For 13 films that contain iodine, surface energy, ionisation energy, minimum direct gap and electron affinity were computed with GPAW 26.7.0 at the PBE level and are collected below.

| crystal | crystal structure | film | surface energy (J/m²) | ionisation energy (eV) | minimum direct gap (eV) | electron affinity (eV) |
|---|---|---|---|---|---|---|
| Cs2PdI6(100) | I4/mmm | 13.8 Å | 0.088 | 5.89 | 0.5 | 5.39 |
| Ag2IBr(100) | P4/nmm | 6.4 Å | 0.107 | 5.32 | 0.5 | 4.81 |
| AgBiAsI(11-20) | P3m1 | 8.5 Å | 0.235 | 5.17 | 0.7 | 4.54 |
| LiBiI4(110) | Imma | 6.3 Å | 0.065 | 6.31 | 2.2 | 4.06 |
| SrI2(001) | Pnma | 8.5 Å | 0.311 | 6.34 | 2.3 | 4.04 |
| NaAlAsI(110) | Fmmm | 8.8 Å | 0.229 | 4.38 | 0.7 | 3.72 |
| KTlI2(110) | P4/mmm | 15.3 Å | 0.099 | 5.26 | 2.6 | 2.81 |
| Tl3ICl2(11-20) | P-6m2 | 4.6 Å | 0.070 | 5.40 | 3.0 | 2.58 |
| SrLaI4(001) | C2/c | 6.2 Å | 0.210 | 2.95 | 0.4 | 2.58 |
| LiI(10-10) | wurtzite | 15.8 Å | 0.111 | 6.57 | 4.4 | 2.20 |
| Li2ICl(11-20) | R-3m | 10.0 Å | 0.138 | 5.77 | 3.6 | 2.17 |
| CsI(110) | CsCl type | 16.5 Å | 0.105 | 4.95 | 3.4 | 1.59 |
| Sr2H3I(11-20) | P-3m1 | 6.4 Å | 0.399 | 3.94 | 2.7 | 1.27 |

A larger minimum direct gap mostly goes with a smaller electron affinity, though not in every case. An exception is LiBiI4(110), whose minimum direct gap of 2.2 eV exceeds that of SrLaI4(001) (0.4 eV), yet whose electron affinity (4.06 eV) is larger than that of SrLaI4(001) (2.58 eV).